**Table of band gap, lattice parameter a, density and formation energy for crystals of space group I4_1/amd**

6 crystals of space group I4_1/amd with their band gap, lattice parameter a, density and formation energy, calculated with SCAN in VASP 6.6.1.

```json
[
  {"crystal": "Si2C", "band gap (eV)": 0.000, "a (Å)": 3.3080, "density (g/cm³)": 2.895, "formation energy (eV/atom)": 0.175},
  {"crystal": "Si2Ge", "band gap (eV)": 0.677, "a (Å)": 3.8869, "density (g/cm³)": 3.442, "formation energy (eV/atom)": 0.012},
  {"crystal": "SiO2", "band gap (eV)": 7.159, "a (Å)": 3.4826, "density (g/cm³)": 3.902, "formation energy (eV/atom)": -2.889},
  {"crystal": "Si2Sn", "band gap (eV)": 0.308, "a (Å)": 4.0862, "density (g/cm³)": 3.967, "formation energy (eV/atom)": 0.173},
  {"crystal": "GeO2", "band gap (eV)": 3.082, "a (Å)": 3.7028, "density (g/cm³)": 5.589, "formation energy (eV/atom)": -1.787},
  {"crystal": "HfO2", "band gap (eV)": 5.016, "a (Å)": 3.9574, "density (g/cm³)": 8.524, "formation energy (eV/atom)": -3.895}
]
```

Where formation energy is higher, band gap is mostly smaller. For SiO2 the formation energy is higher than for HfO2 (-2.889 eV/atom, -3.895 eV/atom), but the band gap is larger (7.159 eV, 5.016 eV).